Below are 10 point defects in crystals that contain zirconium with their density of states near the Fermi level and maximum shift of a host atom. Each value was computed in the unnamed code at the PBEsol level.

| crystal | crystal structure | defect | DOS within 0.4 eV of the Fermi level (states/eV per atom) | max. shift of a host atom (Å) |
|---|---|---|---|---|
| ZrN | rock salt | Zr vacancy, cell of 31 atoms | 0.3 | 0.060 |
| ZrAl3 | I4/mmm | Zr-on-Al antisite (site 1 of 3), cell of 40 atoms | 0.4 | 0.081 |
| Zr2WSi2 | P4/mbm | Si vacancy, cell of 29 atoms | 0.5 | 0.090 |
| ZrTi3Si4 | Pm | Ti vacancy (site 3 of 3), cell of 31 atoms | 0.5 | 0.104 |
| ZrFe2 | cubic Laves | Fe vacancy, cell of 23 atoms | 1.0 | 0.024 |
| ZrTiSi4 | F222 | B interstitial, cell of 37 atoms | 0.3 | 0.360 |
| ZrHf3N4 | Pm-3m | Hf-on-Zr antisite, cell of 32 atoms | 0.3 | 0.030 |
| Zr5S8 | R-3m | S vacancy (4-fold site), cell of 25 atoms | 0.4 | 0.069 |
| ZrTa5C6 | P-3m1 | C vacancy (site 1 of 3), cell of 47 atoms | 0.3 | 0.044 |
| Zr2Ti3 | Cm | Zr-on-Ti antisite (site 4 of 6), cell of 30 atoms | 1.3 | 0.070 |

In this set, the density of states near the Fermi level does not follow the maximum shift of a host atom. The maximum shift of a host atom is largest for the B interstitial in ZrTiSi4 and smallest for the Fe vacancy in ZrFe2. The two values are 0.360 Å and 0.024 Å.

The S vacancy in Zr5S8 and the Zr-on-Ti antisite in Zr2Ti3 nearly match in maximum shift of a host atom (0.069 Å, 0.070 Å). In density of states near the Fermi level they are well apart (0.4 states/eV per atom, 1.3 states/eV per atom). Among the 3 crystals that contain silicon, the mean maximum shift of a host atom is 0.185 Å. Among the others it is 0.054 Å.